Calculated Fermi velocity and Drude plasma energy for crystals of the CsCl type

We calculated the Fermi velocity and Drude plasma energy of 8 crystals of the CsCl type with LDA, using FLEUR. The results are shown in the table below. The atomic positions and cell shapes come from an earlier relaxation with PBE.

```
crystal  mean Fermi velocity (×10⁵ m/s)  Drude plasma energy (eV)
YMg                                2.79                      3.73
YZn                                2.93                      4.14
GaCo                               2.66                      4.16
TiRu                               6.36                      4.79
InRh                               3.88                      4.80
AlRh                               5.41                      4.87
GaNi                               6.73                      7.06
GaRu                               4.70                      7.39
```

In this table, a higher Fermi velocity mostly comes with a higher Drude plasma energy. We should read this as a tendency, since not every pair of crystals follows it. We can see an exception when we compare TiRu with GaRu. TiRu has the higher Fermi velocity (6.36 ×10⁵ m/s against 4.70 ×10⁵ m/s), and yet its Drude plasma energy of 4.79 eV is lower than the 7.39 eV of GaRu. The Drude plasma energy spans a range from 3.73 eV for YMg up to 7.39 eV for GaRu. These are the lowest and highest values in the table.